# Calculated values of shear modulus, elastic constant C33, volume per atom and bulk modulus for a set of crystals of space group P3m1

Here you will find 11 crystals of space group P3m1 together with their shear modulus, elastic constant C33, volume per atom and bulk modulus. Every value comes from a PBEsol calculation run in the unnamed plane-wave code.

| crystal | shear modulus (GPa) | C33 (GPa) | volume per atom (Å³) | bulk modulus (GPa) |
|---|---|---|---|---|
| AlB5N6 | 261.00 | 919 | 6.60 | 330.96 |
| GeC | 152.31 | 452 | 11.88 | 185.66 |
| Ag2RhIr | 72.71 | 296 | 15.10 | 196.30 |
| Al2CuPt | 43.43 | 267 | 14.36 | 137.36 |
| Ge3C | 48.46 | 229 | 16.96 | 94.49 |
| AgGaS2 | 25.52 | 193 | 18.35 | 85.06 |
| AlGa5SbP5 | 39.44 | 160 | 21.43 | 75.59 |
| Al4SbAs2P | 35.98 | 142 | 23.66 | 68.91 |
| CaZnO2 | 23.27 | 129 | 14.38 | 100.48 |
| Y3Sc2InSb6 | 28.35 | 90 | 27.12 | 64.62 |
| Cd3Te2Se | 14.37 | 71 | 32.08 | 44.05 |

- Among the crystals in the table, AlB5N6 has the highest elastic constant C33 at 919 GPa, and Cd3Te2Se has the lowest at 71 GPa.
- Crystals with a higher elastic constant C33 tend to have a higher shear modulus as well, though not in every case.
- One exception is AgGaS2. Its elastic constant C33 is higher than that of Al4SbAs2P (193 GPa against 142 GPa), yet its shear modulus is lower (25.52 GPa against 35.98 GPa).